**Crystals of space group I-42d that contain phosphorus and their calculated mean nearest-neighbour distance, formation energy and lattice parameter c**

Calculated values of the mean nearest-neighbour distance, formation energy and lattice parameter c for 13 crystals of space group I-42d that contain phosphorus are summarized below. The calculations used LDA as implemented in CP2K 2026.2.

```
crystal	mean nearest-neighbour distance (Å)	formation energy (eV/atom)	c (Å)
ZnPbP2	2.40	-0.0348	11.3685
CdSnP2	2.50	-0.0700	11.4442
CdGeP2	2.36	-0.0890	10.7495
ZnSnP2	2.38	-0.1923	11.1634
CdSiP2	2.31	-0.1985	10.4479
In2AsP	2.55	-0.2139	11.8756
ZnGeP2	2.31	-0.2294	10.6079
Ga2SbP	2.42	-0.2617	11.3743
MgGeP2	2.36	-0.2918	10.5033
ZnSiP2	2.26	-0.3353	10.3754
Ga2AsP	2.37	-0.3768	11.0117
MgSiP2	2.31	-0.4082	10.1088
Al2AsP	2.38	-0.5662	11.0502
```

The largest lattice parameter c in the table belongs to In2AsP (11.8756 Å), and the smallest to MgSiP2 (10.1088 Å). The lattice parameter c and the mean nearest-neighbour distance broadly rise together: a larger lattice parameter c usually goes with a larger mean nearest-neighbour distance. An example that departs from the trend is ZnGeP2. Its lattice parameter c of 10.6079 Å lies above the 10.5033 Å of MgGeP2, yet its mean nearest-neighbour distance is smaller: 2.31 Å against 2.36 Å. Averaged over the 3 crystals that contain silicon, the lattice parameter c is 10.3107 Å. For the remaining crystals, the average is 11.1149 Å. Along Al2AsP 11.0502 Å, Ga2AsP 11.0117 Å, In2AsP 11.8756 Å, where a single element moves down its group, the lattice parameter c neither rises nor falls consistently.